Crystals that contain boron: formation energy and Fermi velocity

The table lists the formation energy and Fermi velocity of 8 crystals that contain boron, calculated with PBE in ABINIT 10.8.3.

| crystal | structure | formation energy (eV/atom) | mean Fermi velocity (×10⁵ m/s) |
|---|---|---|---|
| VB2 | P6/mmm | -0.74 | 4.794 |
| TaB2 | P6/mmm | -0.65 | 8.516 |
| MnCoB2 | Amm2 | -0.39 | 2.220 |
| MoB2 | P6/mmm | -0.29 | 6.369 |
| MgB2 | P6/mmm | -0.13 | 8.326 |
| BSi2N | Pmm2 | 0.03 | 8.086 |
| InBAs2 | P3m1 | 0.27 | 3.880 |
| BP2N | Pmm2 | 0.33 | 6.262 |

The Fermi velocity and the formation energy show no consistent connection here. The Fermi velocity of MoB2 and of BP2N is almost equal, 6.369 ×10⁵ m/s against 6.262 ×10⁵ m/s. The formation energy is not: -0.29 eV/atom against 0.33 eV/atom. The highest formation energy belongs to BP2N, at 0.33 eV/atom. The lowest formation energy belongs to VB2, at -0.74 eV/atom.